Calculated volume per atom, density, bulk modulus and minimum direct gap for crystals of three elements

This entry collects volume per atom, density, bulk modulus and minimum direct gap of 9 crystals of three elements, each obtained with PBE+U in SIESTA 5.4.2.

```
crystal         structure  volume per atom (Å³)  density (g/cm³)  bulk modulus (GPa)  minimum direct gap (eV)
CsCaF3   cubic perovskite                  18.8              4.1                  52                      7.1
CsMgF3   cubic perovskite                  15.2              4.7                  65                      6.7
ZrZnF6              Fm-3m                  16.7              3.4                  90                      6.5
MnCO3                R-3c                  10.7              3.6                 102                      4.5
TiSiO4              F-43m                  21.4              1.8                 107                      4.3
CsCdF3   cubic perovskite                  18.4              5.5                  65                      4.3
HfNF         half-Heusler                  11.6             10.1                 240                      4.1
CdCO3                R-3c                  11.9              4.8                 100                      3.7
MgTiO3   cubic perovskite                  11.5              3.5                 175                      2.2
```

Where the bulk modulus is higher, the minimum direct gap is mostly smaller. Compare TiSiO4 with CdCO3: the bulk modulus is 107 GPa against 100 GPa, while the minimum direct gap is 4.3 eV against 3.7 eV, so the minimum direct gap of TiSiO4 is larger despite its higher bulk modulus. Among these crystals, the largest minimum direct gap belongs to CsCaF3 and the smallest minimum direct gap to MgTiO3.